### Lattice parameter c and minimum direct gap of crystals of space group R-3c that contain oxygen

The table lists the lattice parameter c and minimum direct gap of 6 crystals of space group R-3c that contain oxygen, calculated with revTPSS in VASP. The mean atomic mass follows from the chemical formula alone.

```
crystal	mean atomic mass (u)	c (Å)	minimum direct gap (eV)
InBO3	35	15.575	3.25
ScBO3	21	15.363	4.42
LiBiO3	53	14.301	0.77
LaScO3	46	13.865	4.16
TaAgO3	67	13.823	1.90
ScBiO3	60	13.767	2.13
```

The values of minimum direct gap span from 4.42 eV for ScBO3 down to 0.77 eV for LiBiO3. The minimum direct gap tends to fall as the mean atomic mass rises across the table.

An exception appears when LaScO3 is compared with InBO3. With a mean atomic mass of 46 u against 35 u, LaScO3 has the higher mean atomic mass, while its minimum direct gap (4.16 eV) is larger than that of InBO3 (3.25 eV). The 3 crystals that contain scandium have a mean minimum direct gap of 3.57 eV. The others have a mean minimum direct gap of 1.97 eV.